Below are calculated change in volume per atom and distance to the site's neighbours for 15 point defects in crystals that contain tellurium. The method throughout is PBE+D3(BJ), and the code is VASP 6.6.1.

| crystal | crystal structure | defect | change in volume (%) | mean distance to neighbours (Å) |
|---|---|---|---|---|
| ScVTe2Se2 | P-6m2 | P-doped, cell of 24 atoms | 0.8 | 2.3614 |
| Te | P3_121 | Sb-doped, cell of 27 atoms | -0.5 | 2.9264 |
| TiWTe2S2 | P-6m2 | Sb-doped, cell of 24 atoms | -0.2 | 2.8683 |
| BiSb5Te6 | P3m1 | Sn-doped, cell of 36 atoms | -0.1 | 3.1082 |
| Bi2TeSe | P3m1 | 16.7% Sn | -1.4 | 3.1460 |
| Mo2TeSe2S | P3m1 | 25% Sb | 6.2 | 2.9518 |
| BiSbTe2Se | R3m | 7.14% I, +1.5% biaxial strain in the (0001) plane | 0.1 | 3.2201 |
| TaMoTe2S2 | P3m1 | 25% Bi | 0.2 | 2.9773 |
| W4Te3Se5 | P3m1 | 20% P | -1.4 | 2.3965 |
| MoTeS | P3m1 | 25% I | 1.1 | 2.8119 |
| SbTe | P-3m1 | 16.7% As | -3.2 | 2.9385 |
| GaGeTe | R-3m | 12.5% As | -2.8 | 2.4539 |
| Mo2TeSe3 | P-3m1 | Br-doped, cell of 36 atoms | -0.7 | 2.6105 |
| WMoTeS3 | P3m1 | 16.7% Cl | 1.0 | 2.5837 |
| BiSb3Te4Se2 | R3m | 16.7% Mg | -2.4 | 2.8960 |

No crystal in the table has a distance to the site's neighbours above that of BiSbTe2Se with 7.14% I (3.2201 Å) or below that of P-doped ScVTe2Se2 (2.3614 Å). Plotting the distance to the site's neighbours against the change in volume per atom for this set gives no clear pattern. For the 4 entries that contain bismuth, the mean distance to the site's neighbours comes to 3.0926 Å. For all other entries it is 2.7164 Å.